For 9 crystals of space group Pm that contain oxygen, the following table gives the band gaps. These values come from calculations with r2SCAN, carried out in the unnamed code. The structures used here were not relaxed with the same method but had been relaxed beforehand with PBE. Mean atomic mass is included for comparison, but it comes from the formula and not from the calculations.

```
crystal     band gap (eV)  mean atomic mass (u)
Mg3Zn4CdO8            1.7                 35.93
Mg3CdGe4O8            1.8                 37.74
Cr3WO8                0.0                 38.98
Zr2HfTiO8             2.7                 44.73
BaMgSeO               2.4                 64.15
SrEuO2                0.0                 67.89
LaGd3O6               4.1                 70.67
ZnPt3SO5              0.6                 76.27
BaCdSeO               0.7                 86.18
```

Comparing the mean atomic mass with the band gap across the table, we find no consistent pattern connecting them.

These calculations cannot tell us whether each of the crystals can be made, and some of them have so far existed only on paper.